**Values of defect formation energy and maximum gap near the Fermi level for point defects in crystals that contain gallium**

Here 17 point defects in crystals that contain gallium are listed with defect formation energy and maximum gap near the Fermi level. These values were calculated in Quantum ESPRESSO with PBE.

```
crystal      crystal structure                                                                        defect  defect formation energy (eV)  max. gap near the Fermi level (eV)
Sc2AlGaO6                   R3                             Al-on-Sc antisite (site 1 of 2), cell of 40 atoms                           1.7                               4.266
Al5GaN6                     Cm                             Ga-on-Al antisite (site 3 of 5), cell of 36 atoms                           1.9                               3.447
ScGaN2                      Cm  Sc-on-Ga antisite, +1% biaxial strain in the (11-20) plane, cell of 32 atoms                          −2.8                               2.377
Al5GaP6                     Cm                             Ga-on-Al antisite (site 1 of 5), cell of 36 atoms                           0.4                               1.811
Al2GaIn2P5                  Cm                             In-on-Al antisite (site 1 of 2), cell of 30 atoms                           0.8                               1.399
Sc4GaInN6                 C2/m                                    Sc vacancy (site 1 of 2), cell of 23 atoms                           8.6                               1.391
Al5Ga2As5P2                R3m                              P-on-As antisite (site 4 of 5), cell of 42 atoms                          −0.3                               1.154
Sc2GaN3                   Immm                                           Ga-on-Sc antisite, cell of 30 atoms                           3.9                               1.142
AlGa2InO6                   Cm                           O vacancy (next to 2 Al and 1 Ga), cell of 29 atoms                           4.5                               1.124
Al3Ga2InN6                P3m1                             In-on-Al antisite (site 2 of 3), cell of 36 atoms                           3.0                               1.031
MgGa4CdO8                F-43m                           O vacancy (next to 1 Cd and 3 Ga), cell of 27 atoms                           3.5                               0.920
Al3Ga2As2P3                 Cm                     P-on-Ga antisite (next to 3 As and 1 P), cell of 30 atoms                           2.4                               0.786
Al2GaIn3N6                P3m1                           N vacancy (next to 1 Al and 3 In), cell of 35 atoms                           1.6                               0.644
GaInN2                    P3m1                                     N vacancy (site 1 of 6), cell of 35 atoms                           2.3                               0.634
Ga2Cu2Se3S                  C2                                                  Ga vacancy, cell of 31 atoms                           2.4                               0.340
GaInS3                     R32                                             Li interstitial, cell of 31 atoms                          −1.1                               0.271
AlGaSbAs                  Pmm2                                           As-on-Ga antisite, cell of 32 atoms                           1.4                               0.215
```

The defect formation energy is highest for the Sc vacancy in Sc4GaInN6 (8.6 eV). It is lowest for the Sc-on-Ga antisite in ScGaN2 (−2.8 eV). Sorting the table by the defect formation energy does not bring the maximum gaps near the Fermi level into any clear order.

Each defect is neutral. Atoms added or removed are taken from or given to the pure elements.